Bulk modulus, lattice parameter a and Debye temperature for a set of crystals with the half-Heusler structure

This table holds calculated bulk modulus, lattice parameter a and Debye temperature for 17 crystals with the half-Heusler structure. The method is PET-OMAD-S, the program UPET.

```
crystal,bulk modulus (GPa),a (Å),elastic Debye temperature (K)
LiZnP,68,5.67,502
LiMgAs,51,6.15,411
TiNiSn,125,5.87,393
LiCdP,59,6.04,355
HfNiSn,123,6.04,321
ZrIrSb,172,6.30,285
HfPtSi,155,6.04,281
LiCdAs,48,6.23,278
LiZnSb,52,6.30,267
LiHgP,60,6.06,262
ScAuSn,94,6.42,260
HfInAu,125,6.39,253
NaSrP,29,6.99,238
HfPdPb,112,6.37,226
InNiBi,82,6.34,211
GaInPt,105,6.17,177
RbKTe,12,8.28,133
```

LiZnP has the highest Debye temperature, 502 K, and RbKTe the lowest, 133 K. As a rule, where the lattice parameter a is larger, the Debye temperature is lower. One exception is ScAuSn. Its lattice parameter a is larger than that of GaInPt, 6.42 Å against 6.17 Å, but its Debye temperature is higher, 260 K against 177 K.